For 19 crystals that contain lead we have calculated the mean nearest-neighbour distance and density with PET-OMAD-S, using UPET, and the results are collected in the following table. The mean atomic mass needs no calculation of this kind, since the formula determines it.

```
crystal      structure  mean nearest-neighbour distance (Å)  mean atomic mass (u)  density (g/cm³)
SrAl2PbO6       P4/mmm                               2.0387                    44              6.9
SnPb2Se3          Cmcm                               2.9985                   128              7.7
Li2PbSbN        P4/mmm                               2.3911                    71              6.7
Ca2SnPb3Sb2      P-4m2                               3.3654                   133              8.0
WPbSe4          I4_1/a                               2.4464                   118              7.0
SiSn2Pb           Pmm2                               2.7011                   118              6.1
CaPb3Se2S2        R-3m                               2.9495                   110              6.9
HfPbO3            P4mm                               2.1314                    87             10.3
Si3PbC4           Amm2                               1.9293                    42              5.8
ZrTiPb2O6         I4mm                               2.0485                    65              8.1
KPbAs         P6_3/mmc                               3.1566                   107              5.1
Pb4Se3S           Pmm2                               2.9947                   137              8.2
CsNaPb2I6       P4/mmm                               3.3524                   133              4.6
ZrSnPb2O6         Imm2                               2.1054                    72              8.5
Pb4SeS3           R-3m                               2.9656                   125              7.9
CsRbPb2Br6      P4/mmm                               3.1755                   111              4.6
Cs3Sr2PbCl9      P-3m1                               3.0272                    73              3.4
Nb2Pb2O7         Fd-3m                               2.0854                    65              7.7
CdPbTe2         P4/mmm                               3.1178                   144              7.9
```

Crystals with a larger mean nearest-neighbour distance tend to have a higher mean atomic mass as well, though the rule is not without exceptions. Exceptions exist, and Cs3Sr2PbCl9 and WPbSe4 provide one. Although Cs3Sr2PbCl9 has the larger mean nearest-neighbour distance of the two, 3.0272 Å against 2.4464 Å, its mean atomic mass of 73 u is lower than that of WPbSe4, 118 u. A similar mean nearest-neighbour distance does not mean a similar mean atomic mass, as Pb4Se3S and Cs3Sr2PbCl9 show. Their mean nearest-neighbour distance is 2.9947 Å and 3.0272 Å, their mean atomic mass 137 u and 73 u. The mean nearest-neighbour distance spans a range from 1.9293 Å for Si3PbC4 up to 3.3654 Å for Ca2SnPb3Sb2.